Table of crystals that contain tellurium with computed bulk modulus, Debye temperature and volume per atom

Here we have 20 crystals that contain tellurium. Their bulk modulus, Debye temperature and volume per atom were computed with PET-MAD-S 1.6+D3(BJ), using UPET.

\begin{tabular}{lrrrr}
\hline
crystal & structure & bulk modulus (GPa) & elastic Debye temperature (K) & volume per atom (Å³) \\
\hline
Cd3Hg2Te5 & R3m & 40.47 & 127 & 34.7 \\
MgCdHgTe3 & C222 & 39.79 & 143 & 34.1 \\
Cd4HgTe4Se & Imm2 & 41.38 & 143 & 33.3 \\
AlAgHg2Te4 & I-42m & 45.03 & 146 & 32.5 \\
Mg5Hg2Te6Se & Imm2 & 39.58 & 173 & 32.4 \\
AlCdAgHgTe4 & I-4 & 44.76 & 156 & 32.4 \\
Hg2TeSe & R3m & 43.57 & 129 & 32.0 \\
Cd2TeSe & R3m & 43.77 & 166 & 31.4 \\
Cd2TeSe & P-4m2 & 43.85 & 163 & 31.4 \\
Cd2TeSe & Pmn2\_1 & 43.60 & 163 & 31.3 \\
Sb2Te2Se & C2/m & 30.66 & 178 & 30.8 \\
InAgTeSe & I2\_12\_12\_1 & 45.60 & 158 & 30.3 \\
Hg2TeS & P3m1 & 46.83 & 141 & 30.1 \\
Mg3Te2S & I-4m2 & 42.61 & 236 & 29.1 \\
Zn2Cd3Te3S2 & R3m & 49.16 & 169 & 27.9 \\
GeSnTeS3 & P1 & 21.86 & 193 & 27.9 \\
In2TeS & Pmn2\_1 & 30.40 & 195 & 27.8 \\
Zn2TeSe & R3m & 55.43 & 247 & 25.1 \\
Zn2Cd4TeS5 & P3m1 & 60.67 & 222 & 24.4 \\
Zn2TeS & P3m1 & 60.79 & 271 & 23.5 \\
\hline
\end{tabular}

- The Debye temperature runs from 127 K for Cd3Hg2Te5 up to 271 K for Zn2TeS.
- On the whole, a crystal with a higher Debye temperature usually has a smaller volume per atom.
- The tendency does not hold for Mg5Hg2Te6Se and Hg2TeS. The Debye temperature is 173 K for Mg5Hg2Te6Se and 141 K for Hg2TeS, while the volume per atom is 32.4 Å³ and 30.1 Å³ respectively, so the volume per atom of Mg5Hg2Te6Se is larger.
- Among the crystals that contain zinc, 4 in number, the mean Debye temperature is 227 K. For the other crystals it is 163 K.
- In the series Zn2TeSe 247 K, Cd2TeSe (R3m) 166 K, Hg2TeSe 129 K, only one element changes, moving down its group, and the Debye temperature falls at every step.

Not every crystal in this list is known to be makeable, and some exist only on paper. Calculations of this kind cannot settle that.